Crystals of space group Cm and their mean nearest-neighbour distance, formation energy and band gap

Below are 11 crystals of space group Cm. The columns give their mean nearest-neighbour distance, formation energy and band gap. These values come from LDA calculations in CP2K 2026.2. The mean atomic mass is a property of the formula. The calculations do not produce it.

```
crystal         mean nearest-neighbour distance (Å)  mean atomic mass (u)  formation energy (eV/atom)  band gap (eV)
Tl5BiSb4                                       2.87                   172                       0.155          0.000
Bi2Sb2Te3Se3                                   2.82                   128                      -0.146          0.000
Al2GaCd3Bi3Te3                                 2.70                   123                      -0.178          0.000
Bi2Sb2Se3S3                                    2.63                    99                      -0.274          0.219
Mg2CdHg2Te3S2                                  2.61                   101                      -0.557          0.284
Ga4SbAsP2                                      2.38                    67                      -0.296          0.237
Al2Ga4As3P3                                    2.37                    54                      -0.425          1.067
Co3Ni3Sn4TeS3                                  2.30                    75                      -0.283          0.000
Ga3BSb3N                                       2.12                    75                       0.092          0.000
Zn2AlAgS3O                                     2.07                    47                      -1.094          0.988
Sb6C5O5                                        1.98                    54                       0.326          0.313
```

Consider the 3 crystals that contain aluminium. On average their band gap is 0.685 eV. The other crystals average 0.132 eV. The mean atomic mass mostly falls as the band gap grows. A few crystals may break this pattern. Compare Mg2CdHg2Te3S2 with Co3Ni3Sn4TeS3. The band gap is larger for Mg2CdHg2Te3S2, at 0.284 eV against 0.000 eV. The mean atomic mass of Mg2CdHg2Te3S2, 101 u, is nevertheless higher than that of Co3Ni3Sn4TeS3, 75 u. The band gaps here come from LDA. Such band gaps are usually smaller than measured ones. Calculations of this kind do not show whether all of these crystals can be made. Some exist only on paper.